For each of 7 crystals of space group P422, the table gives the lattice parameter c and Poisson's ratio as calculated with SevenNet-0 in SevenNet.

```
crystal	c (Å)	Poisson's ratio
In8NiAg3	5.850	0.47
Th8Cd3Cu	5.755	0.42
Th8CdCu3	5.655	0.41
In8Ni3Ag	5.636	0.42
In8Cu2AgAu	5.550	0.47
Nb8Ni2SiSn	5.275	0.41
TiAl8CoCu2	4.867	0.44
```

Of the crystals in the table, In8NiAg3 has the largest lattice parameter c, at 5.850 Å, and TiAl8CoCu2 has the smallest lattice parameter c, at 4.867 Å. In this table, the lattice parameter c and the Poisson's ratio show no clear relation. Averaged over the 3 crystals that contain indium, the lattice parameter c is 5.679 Å. For the rest it is 5.388 Å.